Crystals of the Cu3Au type that contain palladium: formation energy, Fermi velocity and lattice parameter a

For 11 crystals of the Cu3Au type that contain palladium we calculated the formation energy, Fermi velocity and lattice parameter a with PBE, using GPAW. The results are collected in the table below.

| crystal | formation energy (eV/atom) | mean Fermi velocity (×10⁵ m/s) | a (Å) |
|---|---|---|---|
| Mg3Pd | −0.358 | 9.88 | 4.2016 |
| Ag3Pd | −0.053 | 8.92 | 4.0900 |
| Au3Pd | −0.067 | 8.04 | 4.1165 |
| LaPd3 | −0.780 | 7.28 | 4.2366 |
| ScPd3 | −0.844 | 3.73 | 4.0052 |
| MgPd3 | −0.468 | 3.17 | 3.9676 |
| Fe3Pd | 0.066 | 3.03 | 3.7386 |
| AuPd3 | −0.044 | 2.87 | 4.0009 |
| Pd3Pt | −0.016 | 2.63 | 3.9447 |
| Pd3Ge | −0.371 | 2.50 | 3.9314 |
| VPd3 | −0.235 | 2.22 | 3.8975 |

Broadly speaking, the Fermi velocity follows the lattice parameter a: where one is larger, the other is usually higher. This tendency is not without exceptions. LaPd3 has a larger lattice parameter a than Ag3Pd (4.2366 Å against 4.0900 Å), yet its Fermi velocity is lower (7.28 ×10⁵ m/s against 8.92 ×10⁵ m/s). The highest Fermi velocity in the table is that of Mg3Pd (9.88 ×10⁵ m/s), and the lowest is that of VPd3 (2.22 ×10⁵ m/s).